### Computed formation energy, transverse speed of sound, minimum optical phonon frequency and elastic constant C11 for a set of crystals of space group F-43m

The table lists the formation energy, transverse speed of sound, minimum optical phonon frequency and elastic constant C11 of 17 crystals of space group F-43m, calculated with PBEsol in VASP.

| crystal | formation energy (eV/atom) | transverse speed of sound (km/s) | min. optical phonon at Γ (cm⁻¹) | C11 (GPa) |
|---|---|---|---|---|
| CaLaTiAlO6 | -3.337 | 4.753 | -180.3 | 347.18 |
| Sc4ZnCdO8 | -2.954 | 3.716 | 115.9 | 218.87 |
| Mg4TiSiO8 | -2.928 | 5.134 | 185.4 | 281.27 |
| MgAl4CdO8 | -2.803 | 4.309 | 162.7 | 253.67 |
| Li6PIO5 | -2.176 | 3.414 | 121.3 | 105.77 |
| SnSiO4 | -2.041 | 2.953 | -118.6 | 124.27 |
| ZrSi5N8 | -1.089 | 5.555 | 226.8 | 388.72 |
| Si5SnN8 | -0.907 | 6.184 | 220.8 | 425.63 |
| Si5CN8 | -0.734 | 7.353 | 291.2 | 585.36 |
| LiMgPtSn | -0.691 | 2.293 | 120.3 | 125.49 |
| LiZrAlPd | -0.651 | 3.382 | 186.0 | 181.45 |
| LiAlPtSn | -0.555 | 1.558 | 118.5 | 124.80 |
| SrMgFeH6 | -0.422 | 2.536 | 134.8 | 135.69 |
| Li2GaIr | -0.397 | 2.230 | 175.2 | 132.48 |
| CaHfZnIr | -0.314 | 1.802 | 80.3 | 164.33 |
| Li2AlAg | -0.252 | 2.740 | 182.7 | 73.96 |
| TiAlCuW | 0.095 | 2.128 | 158.3 | 191.62 |

The highest transverse speed of sound in the table belongs to Si5CN8 (7.353 km/s), the lowest to LiAlPtSn (1.558 km/s). Crystals with a higher elastic constant C11 mostly have a higher transverse speed of sound as well. TiAlCuW and Li6PIO5 do not fit. The elastic constant C11 is higher for TiAlCuW (191.62 GPa against 105.77 GPa), while the transverse speed of sound of TiAlCuW is lower (2.128 km/s against 3.414 km/s). Where the table gives a negative frequency, read it as imaginary. Such a mode indicates that the structure cannot remain stable in this form. Whether each of these crystals can be made is not shown by such calculations. Some of them exist only on paper.